# Crystals that contain aluminium: maximum zone-centre phonon frequency without LO shift, volume per atom and transverse speed of sound

The table lists the maximum zone-centre phonon frequency without LO shift, volume per atom and transverse speed of sound of 8 crystals that contain aluminium, calculated with optB88-vdW in SIESTA.

```
crystal             max. phonon at Γ, no LO shift (cm⁻¹)  volume per atom (Å³)  transverse speed of sound (km/s)
AlBP2 (R3m)                                          693                16.649                               5.3
AlNi (CsCl type)                                     260                12.252                               3.5
Al4PN3 (Cm)                                          630                13.037                               5.3
NbAlPb2O6 (Fm-3m)                                    786                12.407                               3.3
AlRu (CsCl type)                                     301                13.787                               3.6
YAlN2 (P3m1)                                         737                14.469                               3.1
Al3Rh (Cu3Au type)                                   351                14.833                               2.7
AlCo (CsCl type)                                     324                11.734                               4.1
```

For these crystals, knowing the maximum zone-centre phonon frequency without LO shift says little about the transverse speed of sound.